On the lattice parameter a, bulk modulus and elastic constant C11 of crystals with the rock-salt structure

The table below lists the lattice parameter a, bulk modulus and elastic constant C11 of 8 crystals with the rock-salt structure, as they were calculated with MACE-MPA-0 in MACE 0.3.16.

```
crystal,a (Å),bulk modulus (GPa),C11 (GPa)
NbC,4.502,334.63,663.55
TaSi,5.073,114.22,440.36
TiAs,5.136,112.42,301.54
AsS,5.352,75.32,179.73
LuS,5.403,104.49,246.97
AsSe,5.602,69.37,166.15
AsTe,5.914,54.64,142.46
LiI,6.051,19.40,30.65
```

The bulk modulus ranged from 19.40 GPa for LiI to 334.63 GPa for NbC. Sorted by the elastic constant C11, the crystals stood in exactly the same order as when sorted by the bulk modulus, without exception. The series AsS 75.32 GPa, AsSe 69.37 GPa, AsTe 54.64 GPa showed a steady fall of the bulk modulus as one element was replaced by the next one down its group.